## Maximum zone-centre phonon frequency without LO shift and minimum direct gap of crystals that contain tin

The table lists maximum zone-centre phonon frequency without LO shift and minimum direct gap for 11 crystals that contain tin, calculated with PBE in VASP.

```
crystal        structure  max. phonon at Γ, no LO shift (cm⁻¹)  minimum direct gap (eV)
ZnSnP2             P-4m2                                318.91                    0.454
GeSnTe2              R3m                                150.45                    0.558
MgZn2SnO4          P-42m                                452.45                    0.983
Zr2NiPtSn2           R3m                                218.70                    1.044
TiPtSn      half-Heusler                                205.76                    1.442
HfGe2SnO6         P4/mmm                                791.24                    1.624
HfSi2SnO8           Pmmm                                899.32                    1.731
SnC2O6              C222                               1126.82                    2.131
Ca2SnO4             Pbam                                580.48                    2.723
SiGe2SnO8             C2                               1015.29                    2.842
Ca2ZrSnO6          Fm-3m                                839.23                    3.615
```

Maximum zone-centre phonon frequency without LO shift and minimum direct gap tend to rise together. The trend does not hold for SnC2O6 and Ca2ZrSnO6. SnC2O6 has the higher maximum zone-centre phonon frequency without LO shift, 1126.82 cm⁻¹ against 839.23 cm⁻¹, but its minimum direct gap is smaller, 2.131 eV against 3.615 eV.